### Calculated formation energy and band gap of crystals with the spinel structure that contain sulfur

For 9 crystals with the spinel structure that contain sulfur, the formation energy and band gap were computed with r2SCAN. The program used was GPAW 26.7.0. The table summarises the results. Only the mean atomic mass is not a calculated quantity here, as it follows from the formula.

| crystal | formation energy (eV/atom) | mean atomic mass (u) | band gap (eV) |
|---|---|---|---|
| MgSc2S4 | -2.1037 | 34.6 | 2.014 |
| Y2CdS4 | -1.9934 | 59.8 | 1.577 |
| Sc2CdS4 | -1.8603 | 47.2 | 1.369 |
| ZnIn2S4 | -0.8531 | 60.5 | 1.885 |
| In2CdS4 | -0.8363 | 67.2 | 1.769 |
| CaCo2S4 | -0.8341 | 40.9 | 1.257 |
| CuRh2S4 | -0.5798 | 56.8 | 0.000 |
| Co2NiS4 | -0.5661 | 43.5 | 0.000 |
| Co2CuS4 | -0.5422 | 44.2 | 0.000 |

The table suggests an inverse connection between band gap and formation energy. Crystals with a larger band gap usually show a lower formation energy. The trend does not hold for ZnIn2S4 and Y2CdS4. Although the band gap of ZnIn2S4 is larger (1.885 eV compared with 1.577 eV), its formation energy of -0.8531 eV/atom is higher than the -1.9934 eV/atom of Y2CdS4. Averaged over the 3 crystals that contain cobalt, the band gap comes to 0.419 eV, compared with 1.436 eV for the others.